**Crystals that contain sodium: elastic constant C33, volume per atom and elastic constant C12**

UPET calculations with PET-MAD-S 1.6 supplied the elastic constant C33, volume per atom and elastic constant C12 of the 15 crystals that contain sodium tabulated below. Not all of these crystals need exist outside of calculations, since calculations of this kind do not show whether they can be made.

```
crystal      structure  C33 (GPa)  volume per atom (Å³)  C12 (GPa)
NaSbTeSe           R3m         44                  28.9       21.0
NaInCl4           R-3m         38                  24.0       48.2
Na2VBiO6            R3         93                  12.7       92.1
NaCaLaBr6         P312         34                  33.7       17.7
Na3Li3P2          P3m1         82                  19.1       40.3
Na8Al3InPb4      P-6m2         33                  28.2       35.5
NaAgIBr            R3m         38                  28.1       22.0
NaCuI2          P4/mmm         51                  27.5       20.3
Na3Li3As2         P3m1         72                  20.7       35.2
Na2Zr3Cl8          R3m         50                  23.9       25.3
BaNa4S2Cl2      P4/mmm         37                  29.8       16.6
Na2SrPbS4        I-42m         48                  26.1       11.1
NaGaS2           I-42d         31                  22.8       28.6
NaAgF2            R-3m        112                  13.3       40.4
Na6BiP           P-6m2         53                  26.8       22.0
```

In most cases, a crystal whose elastic constant C12 is higher has a smaller volume per atom. Compared with Na2SrPbS4, NaSbTeSe has a higher elastic constant C12, 21.0 GPa against 11.1 GPa. Even so, its volume per atom of 28.9 Å³ is larger than that of Na2SrPbS4, 26.1 Å³. In this set the volume per atom is largest for NaCaLaBr6 (33.7 Å³) and smallest for Na2VBiO6 (12.7 Å³).